For 13 oxygen vacancies in crystals that contain oxygen, the outward shift of the neighbours and maximum shift of a host atom were calculated with PBE using Quantum ESPRESSO 7.5 and are given below.

```
crystal     crystal structure                                                                 defect  mean outward shift of neighbours (Å)  max. shift of a host atom (Å)
SiO2                   P3_121                                            O vacancy, cell of 26 atoms                                -0.328                            0.7
SrLi2Nb2O7               Cmcm                              O vacancy (site 2 of 4), cell of 23 atoms                                 0.090                            0.6
ZnBeO2                   P3m1                    O vacancy (next to 3 Be and 1 Zn), cell of 35 atoms                                 0.107                            0.4
SiGe3O8                    C2                              O vacancy (site 1 of 4), cell of 23 atoms                                -0.281                            0.4
BaPbS2O8               Pmc2_1                              O vacancy (site 6 of 6), cell of 23 atoms                                -0.186                            0.3
BeSO4                     I-4                                            O vacancy, cell of 29 atoms                                 0.056                            0.3
Na2SeO                 P4/mmm                                            O vacancy, cell of 31 atoms                                 0.145                            0.2
LiCuO                    Cmme                                            O vacancy, cell of 23 atoms                                -0.133                            0.2
GeSn3O8                  Immm                              O vacancy (site 3 of 3), cell of 23 atoms                                -0.073                            0.2
Ta3NbO10                   Pm                             O vacancy (site 8 of 10), cell of 27 atoms                                -0.017                            0.1
LaYO3                    P3m1                              O vacancy (4-fold site), cell of 29 atoms                                 0.000                            0.1
BaZrO3       cubic perovskite                                            O vacancy, cell of 39 atoms                                 0.042                            0.1
NaAlO2                   R-3m  O vacancy, +1.2% biaxial strain in the (0001) plane, cell of 27 atoms                                 0.008                            0.0
```

The largest outward shift of the neighbours belongs to the O vacancy in Na2SeO (0.145 Å). The smallest belongs to the O vacancy in SiO2 (-0.328 Å). A plot of the outward shift of the neighbours against the maximum shift of a host atom would show no clear trend for this set.